The following table covers 17 films that contain tellurium. It shows their calculated surface energy, band gap and ionisation energy, obtained with PBEsol in VASP.

| crystal | crystal structure | film | surface energy (J/m²) | band gap (eV) | ionisation energy (eV) |
|---|---|---|---|---|---|
| Li2Te(111) | antifluorite | 11.2 Å | 0.271 | 2.7 | 4.5 |
| BaTeO3(001) | P2_1/m | 13.5 Å | 0.187 | 2.4 | 5.1 |
| Cd5Te4S(11-20) | R3m | 4.5 Å | 0.220 | 2.0 | 5.5 |
| AlAuTe2(11-20) | R3m | 4.5 Å | 0.077 | 2.0 | 5.5 |
| ZnTe(11-20) | wurtzite | 6.4 Å | 0.312 | 1.9 | 5.5 |
| AlCuTe2(110) | I-42d | 4.2 Å | 0.364 | 1.7 | 5.5 |
| ZnCd2Te2S(11-20) | P3m1 | 6.5 Å | 0.312 | 1.6 | 5.4 |
| Y2TeO2(100) | I4/mmm | 3.9 Å | 0.948 | 1.3 | 4.5 |
| Hg2TeSe(11-20) | R3m | 4.5 Å | 0.135 | 1.2 | 5.2 |
| YTeF(11-20) | R-3m | 8.2 Å | 0.454 | 1.1 | 4.7 |
| Pb5TeSe4(110) | C2/m | 8.2 Å | 0.428 | 0.9 | 4.7 |
| Sc2Sb2Te5Se(010) | Cm | 4.0 Å | 0.351 | 0.9 | 5.0 |
| Hg5Te4Se(010) | Cm | 6.8 Å | 0.197 | 0.7 | 5.0 |
| Pb3TeSe2(110) | P2/m | 7.6 Å | 0.414 | 0.7 | 4.9 |
| HgPb3Te3Se(010) | Amm2 | 6.1 Å | 0.439 | 0.6 | 4.5 |
| NaLaTe2(10-10) | R-3m | 5.3 Å | 0.517 | 0.5 | 4.5 |
| AlInTeC(11-20) | R3m | 7.2 Å | 0.416 | 0.4 | 4.6 |

- On the whole, a higher ionisation energy goes with a lower surface energy in this table. A few crystals may not follow this.
- AlCuTe2(110) and Hg5Te4Se(010) go against this tendency. AlCuTe2(110) has the higher ionisation energy of the two (5.5 eV and 5.0 eV), but its surface energy of 0.364 J/m² is higher than that of Hg5Te4Se(010), which is 0.197 J/m².
- For the surface energy, the two ends of the range are Y2TeO2(100) and AlAuTe2(11-20). Y2TeO2(100) sits at the top with 0.948 J/m², and AlAuTe2(11-20) sits at the bottom with 0.077 J/m².